**Calculated volume per atom and band gap of crystals of space group C2/m**

Listed: 11 crystals of space group C2/m, with their volume per atom and band gap from r2SCAN calculations in the unnamed plane-wave code.

\begin{tabular}{lrr}
\hline
crystal & volume per atom (Å³) & band gap (eV) \\
\hline
Ba2Na4SrCaBi4 & 34.06 & 0.51 \\
SiSn & 26.96 & 0.57 \\
HgSn5Se6 & 26.60 & 0.00 \\
SrC2 & 19.35 & 2.78 \\
Sb4PIO4 & 18.88 & 0.16 \\
VAu4 & 17.01 & 0.00 \\
Ca3Zr2HfN6 & 13.18 & 0.84 \\
YIn4N5 & 13.03 & 0.84 \\
TaCd2N3 & 12.58 & 1.54 \\
Nb3CN2 & 10.94 & 0.00 \\
TaCo2N3 & 8.96 & 0.00 \\
\hline
\end{tabular}

Band gap and volume per atom appear unrelated in these data. The largest volume per atom belongs to Ba2Na4SrCaBi4, at 34.06 Å³. The smallest belongs to TaCo2N3, at 8.96 Å³. The 5 crystals that contain nitrogen have a mean volume per atom of 11.74 Å³, the others one of 23.81 Å³. Some of these crystals exist only on paper, and calculations of this kind do not show which of them can be made.